Calculated density, Young's modulus and minimum direct gap for crystals that contain sulfur

The density, Young's modulus and minimum direct gap of 9 crystals that contain sulfur were calculated with vdW-DF-C09, using SIESTA 5.4.2, and are given in the table.

```json
[
  {"crystal": "Cs2HgS (Heusler)", "density (g/cm³)": 6.078, "Young's modulus (GPa)": 26.14, "minimum direct gap (eV)": 1.99},
  {"crystal": "Zn2SeS (P-4m2)", "density (g/cm³)": 4.846, "Young's modulus (GPa)": 53.55, "minimum direct gap (eV)": 1.75},
  {"crystal": "Zn2SeS (R3m)", "density (g/cm³)": 4.850, "Young's modulus (GPa)": 64.55, "minimum direct gap (eV)": 1.59},
  {"crystal": "HfSeS (P-3m1)", "density (g/cm³)": 6.955, "Young's modulus (GPa)": 72.43, "minimum direct gap (eV)": 1.06},
  {"crystal": "ZrS2 (CdI2 type)", "density (g/cm³)": 3.955, "Young's modulus (GPa)": 76.57, "minimum direct gap (eV)": 1.34},
  {"crystal": "HfS2 (CdI2 type)", "density (g/cm³)": 6.303, "Young's modulus (GPa)": 79.32, "minimum direct gap (eV)": 1.68},
  {"crystal": "MoS2 (P6_3/mmc)", "density (g/cm³)": 5.120, "Young's modulus (GPa)": 117.96, "minimum direct gap (eV)": 1.72},
  {"crystal": "WMo3S8 (Pmm2)", "density (g/cm³)": 5.811, "Young's modulus (GPa)": 119.00, "minimum direct gap (eV)": 1.40},
  {"crystal": "Ca2SO (P4/mmm)", "density (g/cm³)": 2.874, "Young's modulus (GPa)": 131.56, "minimum direct gap (eV)": 2.18}
]
```

Sorting by density gives no clear trend in Young's modulus.